**Computed elastic constant C12 and Poisson's ratio for crystals of two elements**

The table that follows reports the elastic constant C12 and Poisson's ratio of 18 crystals of two elements, each calculated with PET-OMAD-S in UPET 0.3.1.

| crystal | structure | C12 (GPa) | Poisson's ratio |
|---|---|---|---|
| Be2B | antifluorite | 69.12 | 0.131 |
| SiSn2 | I4_1/amd | 37.52 | 0.333 |
| AuSb2 | Pa-3 | 61.99 | 0.365 |
| YSi2 | P6/mmm | 112.97 | 0.392 |
| ZrZn | CsCl type | 102.63 | 0.360 |
| TaW | Fd-3m | 192.15 | 0.369 |
| Mg2Pb | antifluorite | 25.82 | 0.235 |
| Ge2B13 | R-3m | 142.80 | 0.237 |
| Nb2C | P-3m1 | 101.63 | 0.353 |
| In2Rh | antifluorite | 81.59 | 0.376 |
| NbC | zinc blende | 180.18 | 0.378 |
| ScCu | CsCl type | 72.51 | 0.304 |
| Ga2Au | antifluorite | 80.07 | 0.434 |
| Si2Sn | P3m1 | 42.95 | 0.283 |
| K2Pt | antifluorite | -0.97 | 0.021 |
| SrSe | rock salt | 11.27 | 0.229 |
| LiCu2 | CdI2 type | 72.15 | 0.332 |
| InPd | CsCl type | 114.83 | 0.371 |

The highest elastic constant C12 in the table belongs to TaW (192.15 GPa), and the lowest belongs to K2Pt (-0.97 GPa). There is a broad tendency for the elastic constant C12 to be higher in crystals whose Poisson's ratio is higher. Compare AuSb2 with Ge2B13. The Poisson's ratio is higher for AuSb2 (0.365 against 0.237), but the elastic constant C12 of AuSb2 is lower (61.99 GPa against 142.80 GPa). Another case that runs against the trend involves Ga2Au and TaW. Although the Poisson's ratio of Ga2Au is higher (0.434 versus 0.369), its elastic constant C12 (80.07 GPa) is lower than that of TaW (192.15 GPa). The Poisson's ratio of Mg2Pb (0.235) is close to that of Ge2B13 (0.237), whereas their elastic constant C12 is clearly different (25.82 GPa and 142.80 GPa).